## Films that contain gold and their calculated ionisation energy and electron affinity

The following table reports calculated ionisation energy and electron affinity for 7 films that contain gold. The calculations were made with r2SCAN, and the unnamed code was used throughout. Structural relaxation preceded these calculations and was carried out with PBE.

```
crystal,crystal structure,film,ionisation energy (eV),electron affinity (eV)
BaAu2PbO4(010),C2/m,9.5 Å,4.83,4.74
K2Au2GeSe4(010),Fddd,10.5 Å,5.33,3.59
K6Au6Ge3Te4Se8(010),–,"10 Å, Te at the surface",5.25,3.70
Au4N3F3(100),C2,9.0 Å,6.18,5.82
AuGe2SbTe5(11-20),P3m1,8.6 Å,4.83,4.37
K6Au6Ge3Se8S4(010),–,"10 Å, S at the surface",5.34,3.51
YAuGe(11-20),P6_3mc,8.9 Å,3.85,3.79
```

Within this set of crystals, the electron affinity shows no evident dependence on the ionisation energy.